Using PBEsol as implemented in VASP, the outward shift of the neighbours and maximum shift of a host atom were computed for 12 point defects in crystals that contain gallium. The table summarizes these values.

```json
[
  {"crystal": "GaInAsN", "crystal structure": "P3m1", "defect": "Ga vacancy (site 1 of 3), cell of 35 atoms", "mean outward shift of neighbours (Å)": 0.16, "max. shift of a host atom (Å)": 0.55},
  {"crystal": "AlGaCu2O4", "crystal structure": "P-3m1", "defect": "Cu-on-Al antisite, −1.2% biaxial strain in the (0001) plane, cell of 32 atoms", "mean outward shift of neighbours (Å)": 0.08, "max. shift of a host atom (Å)": 0.08},
  {"crystal": "Ga2In2AsP3", "crystal structure": "Pmm2", "defect": "In-on-As antisite, cell of 32 atoms", "mean outward shift of neighbours (Å)": 0.08, "max. shift of a host atom (Å)": 0.34},
  {"crystal": "ScAl2GaO6", "crystal structure": "R3", "defect": "Sc-on-Ga antisite, cell of 40 atoms", "mean outward shift of neighbours (Å)": 0.06, "max. shift of a host atom (Å)": 0.09},
  {"crystal": "LaGaO3", "crystal structure": "R-3c", "defect": "Ga vacancy, cell of 29 atoms", "mean outward shift of neighbours (Å)": 0.05, "max. shift of a host atom (Å)": 0.24},
  {"crystal": "ZrZn2Ga", "crystal structure": "P4/mmm", "defect": "Zn-on-Ga antisite, cell of 32 atoms", "mean outward shift of neighbours (Å)": -0.02, "max. shift of a host atom (Å)": 0.04},
  {"crystal": "Al6Ga", "crystal structure": "C2/m", "defect": "Ga vacancy, cell of 34 atoms", "mean outward shift of neighbours (Å)": -0.07, "max. shift of a host atom (Å)": 0.17},
  {"crystal": "Ga2InP3", "crystal structure": "Cmc2_1", "defect": "P vacancy (site 3 of 3), cell of 23 atoms", "mean outward shift of neighbours (Å)": -0.12, "max. shift of a host atom (Å)": 0.52},
  {"crystal": "Al4GaP5", "crystal structure": "Cm", "defect": "Al vacancy (site 3 of 4), cell of 29 atoms", "mean outward shift of neighbours (Å)": -0.12, "max. shift of a host atom (Å)": 0.15},
  {"crystal": "AlGa2In3N6", "crystal structure": "P3m1", "defect": "Ga-on-In antisite (site 1 of 3), cell of 36 atoms", "mean outward shift of neighbours (Å)": -0.16, "max. shift of a host atom (Å)": 0.17},
  {"crystal": "GaAlP2", "crystal structure": "P3m1", "defect": "P vacancy (next to 1 Al and 3 Ga), cell of 35 atoms", "mean outward shift of neighbours (Å)": -0.20, "max. shift of a host atom (Å)": 0.31},
  {"crystal": "AlGaInSb3", "crystal structure": "P3m1", "defect": "Ga vacancy, cell of 23 atoms", "mean outward shift of neighbours (Å)": -0.28, "max. shift of a host atom (Å)": 0.38}
]
```

For the crystals listed, the maximum shift of a host atom and the outward shift of the neighbours appear to vary independently of each other.